## Calculated formation energy, mean nearest-neighbour distance and density of crystals of four elements

Here we summarize rVV10 calculations in the unnamed code of the formation energy, mean nearest-neighbour distance and density for 6 crystals of four elements. Note that the mean atomic mass comes from the formula alone, not from the calculations.

| crystal | structure | formation energy (eV/atom) | mean nearest-neighbour distance (Å) | density (g/cm³) | mean atomic mass (u) |
|---|---|---|---|---|---|
| VGe2SbSe5 | P3m1 | -0.3092 | 2.7300 | 5.46 | 79 |
| HfTiSe2S2 | P2/m | -1.3677 | 2.5299 | 5.45 | 75 |
| Al5GaAsN5 | P3m1 | -1.0361 | 1.9605 | 3.69 | 29 |
| Bi4Te2SeS3 | Pm | -0.3309 | 2.9005 | 6.93 | 127 |
| Ge2Sb4Te7Se | Cm | -0.1310 | 3.0059 | 5.93 | 115 |
| Si3Ge2Sn2C3 | P3m1 | 0.3391 | 2.1345 | 4.84 | 50 |

If you sort the table by density, it comes out sorted by mean atomic mass as well, in every position. The density is highest for Bi4Te2SeS3, with 6.93 g/cm³, and lowest for Al5GaAsN5, with 3.69 g/cm³.